13 crystals that contain iron are listed below with their transverse speed of sound and Young's modulus. All values were calculated with SevenNet-0 in SevenNet 0.13.0.

| crystal | structure | transverse speed of sound (km/s) | Young's modulus (GPa) |
|---|---|---|---|
| FeCo3Ni3 | R3m | 2.594 | 142 |
| MnFe2Ni2Pt3 | Pmm2 | 1.777 | 115 |
| Fe2Co3Ni2Pt7 | P4mm | 1.991 | 168 |
| FeCo3Ni3Pd | P-4m2 | 2.480 | 158 |
| BeFeCoSi | F-43m | 3.048 | 165 |
| ScFeO3 | R-3 | 4.001 | 185 |
| MnFe7Pt8 | Cmmm | 1.788 | 129 |
| FeCo3 | Cu3Au type | 2.338 | 131 |
| Fe2NiCu | R-3m | 2.695 | 166 |
| FeNi2Pt | P2/m | 2.143 | 153 |
| NbFe6Si6 | P6/mmm | 2.946 | 153 |
| Fe7PdPt8 | Cmmm | 1.873 | 145 |
| NaFeSn | P6_3/mmc | 1.898 | 51 |

Where the transverse speed of sound is higher, the Young's modulus is usually higher too. One case against the trend: for NbFe6Si6 the transverse speed of sound is 2.946 km/s and the Young's modulus is 153 GPa, for Fe2Co3Ni2Pt7 the transverse speed of sound is 1.991 km/s and the Young's modulus is 168 GPa. The higher transverse speed of sound here comes with the lower Young's modulus. Of the listed crystals, 5 contain platinum. Their mean transverse speed of sound is 1.914 km/s, against 2.750 km/s for the remainder.